Mean nearest-neighbour distance, formation energy and density of crystals that contain cobalt

The mean nearest-neighbour distance, formation energy and density shown for the following 6 crystals that contain cobalt were obtained by calculation, with PBEsol as the method and the unnamed code as the code.

```
crystal,mean nearest-neighbour distance (Å),formation energy (eV/atom),density (g/cm³)
MnCoIr (Imma),2.5020,0.22,12.61
CoNi6Pt (R-3m),2.3754,0.09,11.27
Mn5CoSn6 (Immm),2.6450,-0.05,8.20
Th3Co3SnPb2 (Amm2),2.7838,-0.40,12.34
Li2FeCoO4 (I-4m2),1.9126,-1.51,5.00
Y2CrCoO6 (P-6m2),1.9662,-2.45,5.33
```

Crystals with a higher density tend to have a higher formation energy as well. The trend does not hold for Th3Co3SnPb2 and CoNi6Pt. Although Th3Co3SnPb2 has a higher density (12.34 g/cm³ versus 11.27 g/cm³), its formation energy is lower, at −0.40 eV/atom compared with 0.09 eV/atom. At 0.22 eV/atom, the formation energy of MnCoIr is the highest in the set. At the other end is Y2CrCoO6, with −2.45 eV/atom.